**Calculated minimum optical phonon frequency and net spin moment per atom for crystals that contain manganese**

Calculated quantities: minimum optical phonon frequency and net spin moment per atom. Set: 9 crystals that contain manganese. Method: PBEsol. Program: unnamed code.

```
crystal,structure,min. optical phonon at Γ (cm⁻¹),net moment per atom (μB)
Sr2MnPbO6,P-3m1,-131.9,0.30
Mn2CoIrGe2,P-6m2,41.4,0.98
Sr2MnSnO6,P-3m1,-118.2,0.30
MnCdC2O6,R-3,113.4,0.50
Ba2Mn2As2O,P6_3/mmc,41.8,1.37
MnFeF6,R-3,21.1,0.98
Sr2MnGeO6,P-3m1,-57.5,0.30
YMnAl,P4/nmm,105.4,0.79
Mn2FeP6C6,P-31m,85.5,0.13
```

The highest minimum optical phonon frequency in the table belongs to MnCdC2O6 (113.4 cm⁻¹), the lowest to Sr2MnPbO6 (-131.9 cm⁻¹). No clear relation between net spin moment per atom and minimum optical phonon frequency is seen in this table. Series with one element varied down a group: Sr2MnGeO6 -57.5 cm⁻¹, Sr2MnSnO6 -118.2 cm⁻¹, Sr2MnPbO6 -131.9 cm⁻¹. The minimum optical phonon frequency decreases at each step. Negative entries in the phonon table denote imaginary frequencies. Their presence indicates that the structure is not stable in this form.